### Calculated change in volume per atom and distance to the site's neighbours of point defects in crystals that contain oxygen

Calculations with PBEsol, run in the unnamed plane-wave code, provide the change in volume per atom and distance to the site's neighbours of the 14 point defects in crystals that contain oxygen below.

\begin{tabular}{lrrrr}
\hline
crystal & crystal structure & defect & change in volume (\%) & mean distance to neighbours (Å) \\
\hline
PbO2 & rutile & 3.12\% C & 1.11 & 2.279 \\
La3SbO3 & C2/m & 16.7\% Ge & -0.24 & 3.754 \\
ZnMoO4 & P2/c & Ag-doped, cell of 24 atoms & 3.33 & 2.203 \\
Bi2SeO2 & I4/mmm & 10\% Ru & -0.26 & 2.465 \\
BaRuO3 & P6\_3/mmc & Sb-doped, cell of 40 atoms & 2.00 & 2.001 \\
BaSnO3 & cubic perovskite & 16.7\% S & 12.43 & 2.463 \\
TiO2 & P4\_2/mnm & 6.25\% Ta, −1\% biaxial strain in the (001) plane & 0.47 & 1.969 \\
VO2 & P4\_2/mnm & 12.5\% Co & -1.60 & 1.900 \\
Bi2O3 & P31c & Si-doped, cell of 40 atoms & 0.07 & 1.593 \\
RuO2 & rutile & 25\% Zr & 6.17 & 2.076 \\
Ba2LaTaO6 & R-3 & 16.7\% F & 2.12 & 2.229 \\
Al2O3 & R-3c & 16.7\% Br & 32.40 & 2.701 \\
Th2SbIO2 & P4mm & Te-doped, cell of 24 atoms & -0.99 & 3.410 \\
MoBi6O12 & R-3 & 4.17\% S & 4.66 & 2.579 \\
\hline
\end{tabular}

No crystal here exceeds La3SbO3 with 16.7% Ge in distance to the site's neighbours (3.754 Å), and none falls below Si-doped Bi2O3 (1.593 Å). In these crystals, the distance to the site's neighbours does not follow the change in volume per atom in any clear way.